**Maximum atomic spin moments for a set of crystals that contain titanium**

Calculations with PBE in SIESTA 5.4.2 have given us the maximum atomic spin moments of 14 crystals that contain titanium, which are set out in the table below. We took the crystal structures as relaxed earlier with PBEsol. Unlike the other columns, the mean atomic mass was not calculated but taken from the formula of each crystal.

| crystal | mean atomic mass (u) | max. spin moment of an atom (μB) |
|---|---|---|
| Ti3CrMo2N6 (P-6) | 39 | 0.515 |
| TiNi6Si3Ge3 (P-6m2) | 54 | 0.382 |
| Ca6Ti2CoNiO12 (R32) | 29 | 2.468 |
| ZrTiV2O8 (Cm) | 31 | 0.923 |
| TiF3 (ReO3 type) | 26 | 0.909 |
| Sr2TiMnO6 (P4/mmm) | 37 | 2.558 |
| TiCrSe2 (P-3m1) | 64 | 3.247 |
| TiMnO3 (R-3) | 30 | 4.330 |
| TiAg3 (I4/mmm) | 93 | 0.547 |
| Ti3VO8 (C222) | 27 | 0.839 |
| TiCo (CsCl type) | 53 | 0.717 |
| Ti4Ni7Ge6 (Im-3m) | 61 | 0.217 |
| TiMnSi2Pb2 (C2/m) | 96 | 3.731 |
| Ti2MnCoO6 (R3) | 31 | 3.912 |

Among these crystals, TiMnO3 has the largest maximum atomic spin moment, at 4.330 μB, while Ti4Ni7Ge6 has the smallest, at 0.217 μB. Knowing the mean atomic mass of a crystal in this table tells us little about its maximum atomic spin moment. For the rest of the table the mean maximum atomic spin moment is 1.076 μB, whereas for the 4 crystals that contain manganese it is 3.633 μB. The calculations do not establish that all of these crystals can be made, and some of them are purely hypothetical.